We calculate lattice parameter a, bulk modulus and Poisson's ratio for 10 crystals with the cubic perovskite structure with CHGNet 0.3.0, running the chgnet package, and list the results below.

| crystal | a (Å) | bulk modulus (GPa) | Poisson's ratio |
|---|---|---|---|
| BaMoO3 | 4.155 | 116 | 0.4135 |
| PbZrO3 | 4.211 | 174 | 0.3903 |
| CsGeBr3 | 5.600 | 21 | 0.3676 |
| BaRuO3 | 4.060 | 179 | 0.3586 |
| BaTaO3 | 4.132 | 142 | 0.3550 |
| CsMnF3 | 4.377 | 64 | 0.3465 |
| HfPbO3 | 4.154 | 170 | 0.3420 |
| BaNbO3 | 4.153 | 139 | 0.3416 |
| SrSnO3 | 4.114 | 158 | 0.3102 |
| BaSnO3 | 4.188 | 119 | 0.3044 |

BaRuO3 has the highest bulk modulus in the table, at 179 GPa, and CsGeBr3 the lowest, at 21 GPa. The lattice parameter a and the bulk modulus tend to move in opposite directions: a larger lattice parameter a usually comes with a lower bulk modulus. Compare PbZrO3 with BaNbO3: the lattice parameter a of PbZrO3 is larger (4.211 Å against 4.153 Å), and still its bulk modulus is higher, at 174 GPa against 139 GPa.